## Computed minimum direct gaps of crystals of space group P6_3/mmc

GPAW calculations at the HSE06@PBE level provide the minimum direct gaps listed here for 17 crystals of space group P6_3/mmc. All calculations start from structures relaxed with PBE. Mean atomic masses in the table follow from the formulas and are not results of the calculations.

```json
[
  {"crystal": "K3P", "mean atomic mass (u)": 37, "minimum direct gap (eV)": 0.9},
  {"crystal": "Si", "mean atomic mass (u)": 28, "minimum direct gap (eV)": 1.6},
  {"crystal": "NaNbS2", "mean atomic mass (u)": 45, "minimum direct gap (eV)": 1.8},
  {"crystal": "AlAuSe2", "mean atomic mass (u)": 95, "minimum direct gap (eV)": 2.1},
  {"crystal": "NaS", "mean atomic mass (u)": 28, "minimum direct gap (eV)": 2.3},
  {"crystal": "AlAuO2", "mean atomic mass (u)": 64, "minimum direct gap (eV)": 2.5},
  {"crystal": "Ba3BAsO3", "mean atomic mass (u)": 68, "minimum direct gap (eV)": 2.5},
  {"crystal": "Cs2O", "mean atomic mass (u)": 94, "minimum direct gap (eV)": 2.5},
  {"crystal": "Sr3BAsO3", "mean atomic mass (u)": 50, "minimum direct gap (eV)": 2.8},
  {"crystal": "Ca3BAsO3", "mean atomic mass (u)": 32, "minimum direct gap (eV)": 2.9},
  {"crystal": "Mg2In2O5", "mean atomic mass (u)": 40, "minimum direct gap (eV)": 3.0},
  {"crystal": "Cs2S", "mean atomic mass (u)": 99, "minimum direct gap (eV)": 3.2},
  {"crystal": "LiO", "mean atomic mass (u)": 11, "minimum direct gap (eV)": 4.2},
  {"crystal": "LaAgO2", "mean atomic mass (u)": 70, "minimum direct gap (eV)": 4.4},
  {"crystal": "MgO", "mean atomic mass (u)": 20, "minimum direct gap (eV)": 4.9},
  {"crystal": "K2CO3", "mean atomic mass (u)": 23, "minimum direct gap (eV)": 5.1},
  {"crystal": "RbCl", "mean atomic mass (u)": 60, "minimum direct gap (eV)": 5.8}
]
```

In these data, minimum direct gap and mean atomic mass do not appear to be related in any clear way. The series Ca3BAsO3 2.9 eV, Sr3BAsO3 2.8 eV, Ba3BAsO3 2.5 eV changes one element down a group, and each step lowers the minimum direct gap. Of all entries, RbCl has the largest minimum direct gap, at 5.8 eV, and K3P the smallest, at 0.9 eV.